# Crystals that contain indium: maximum zone-centre phonon frequency without LO shift, volume per atom and formation energy

The values in the following table are maximum zone-centre phonon frequency without LO shift, volume per atom and formation energy for 15 crystals that contain indium, all computed with PBE in the unnamed code.

```
crystal,"max. phonon at Γ, no LO shift (cm⁻¹)",volume per atom (Å³),formation energy (eV/atom)
K2In2IBr2Cl (P4mm),135.4,35.9,-1.2009
In2Tl2IBr2Cl (P4mm),107.1,35.3,-0.7772
LiInTe2 (R3m),342.4,33.8,-0.5780
GaInTe3 (P6_3/mmc),196.2,33.2,-0.1014
La4InSnPb4 (P4/m),128.5,32.5,-0.5466
In2SbP (P-4m2),265.4,31.2,-0.1327
AlIn6 (C2/m),176.0,26.1,0.0602
GaIn2As2N (P3m1),557.2,23.1,0.0589
Al3In (Cu3Au type),236.5,19.3,0.1551
Ta2InMo (Heusler),189.2,18.2,0.2689
InCuO (Pma2),589.9,18.1,-0.4679
AlGaIn5N7 (R3m),732.9,14.7,-0.0852
In3BN4 (Cmc2_1),705.9,12.7,0.1266
InGaZnO4 (R3m),602.4,12.1,-1.6154
InAsO4 (Cmmm),733.0,11.5,-1.2097
```

The volume per atom is largest for K2In2IBr2Cl, with 35.9 Å³, and smallest for InAsO4, with 11.5 Å³. There is a tendency for the maximum zone-centre phonon frequency without LO shift to go down as the volume per atom goes up, with some exceptions. For LiInTe2 and AlIn6 the order is different: LiInTe2 has the larger volume per atom (33.8 Å³ versus 26.1 Å³), while its maximum zone-centre phonon frequency without LO shift (342.4 cm⁻¹) is higher than that of AlIn6 (176.0 cm⁻¹).